Calculations with r2SCAN+rVV10 in the unnamed code gave the band gap, density and volume per atom listed here for 14 crystals of three elements.

\begin{tabular}{lrrrr}
\hline
crystal & structure & band gap (eV) & density (g/cm³) & volume per atom (Å³) \\
\hline
NaMgF3 & Pnma & 8.1 & 3.156 & 11.0 \\
ZrTaC2 & R-3m & 0.0 & 10.314 & 11.9 \\
GaNi4Ge3 & Im-3m & 0.0 & 8.844 & 12.3 \\
Sc3AlN4 & P-43m & 2.9 & 3.397 & 13.3 \\
Ni3RuSi8 & C2/m & 0.0 & 5.215 & 13.3 \\
AlIn2N3 & P3m1 & 0.6 & 6.024 & 13.7 \\
LiCu2P2 & I4/mmm & 0.0 & 4.654 & 14.0 \\
NiPdSn & I4/mmm & 0.0 & 9.933 & 15.8 \\
MnGa2S4 & P-3m1 & 0.4 & 3.719 & 20.6 \\
GePb5C4 & R3m & 0.0 & 9.260 & 20.7 \\
GaAlAs2 & P-4m2 & 1.5 & 4.524 & 22.6 \\
Zr3HfSe8 & P-3m1 & 0.6 & 5.875 & 25.5 \\
HgPbS2 & P-6m2 & 0.0 & 6.107 & 32.1 \\
Ca2Bi2Te5 & P-3m1 & 0.0 & 5.962 & 35.2 \\
\hline
\end{tabular}

For volume per atom, the extremes were Ca2Bi2Te5 at 35.2 Å³ and NaMgF3 at 11.0 Å³. In this set, the band gap did not follow the volume per atom in any recognisable pattern.